Below are PBEsol values of maximum shift of a host atom and defect formation energy for 12 point defects in crystals that contain oxygen, obtained with Quantum ESPRESSO.

| crystal | crystal structure | defect | max. shift of a host atom (Å) | defect formation energy (eV) |
|---|---|---|---|---|
| WO3 | ReO3 type | W vacancy, cell of 31 atoms | 0.024 | 18.5 |
| YAlO3 | Imma | Y vacancy, cell of 39 atoms | 0.171 | 12.9 |
| Ag3PO4 | P-43n | P vacancy, cell of 31 atoms | 0.411 | 11.8 |
| HfO2 | P4_2/nmc | Hf vacancy, −3% biaxial strain in the (001) plane, cell of 23 atoms | 0.247 | 5.7 |
| SrTiO3 | cubic perovskite | O vacancy, cell of 39 atoms | 0.098 | 5.4 |
| MgZnO2 | R-3m | Zn vacancy, −3% biaxial strain in the (0001) plane, cell of 27 atoms | 0.115 | 4.8 |
| Li2O | antifluorite | Li vacancy, cell of 47 atoms | 0.192 | 3.6 |
| GaInCu2O4 | P-3m1 | Cu interstitial, cell of 33 atoms | 0.355 | 2.7 |
| ZrTi2GeO8 | Cm | Ti interstitial, cell of 37 atoms | 0.701 | 0.4 |
| ScGa2InO6 | R3 | Ga-on-In antisite, cell of 40 atoms | 0.153 | -0.5 |
| PtRhO4 | Cmmm | Rh-on-Pt antisite, cell of 24 atoms | 0.018 | -1.1 |
| Mn3O4 | I4_1/amd | Mn vacancy (site 2 of 2), cell of 27 atoms | 0.425 | -1.7 |

The defect formation energy appears unrelated to the maximum shift of a host atom within this set. Among these crystals, the W vacancy in WO3 shows the highest defect formation energy and the Mn vacancy in Mn3O4 the lowest, with 18.5 eV and -1.7 eV.

All defects are neutral. Their energies are for atom exchange with the pure elements.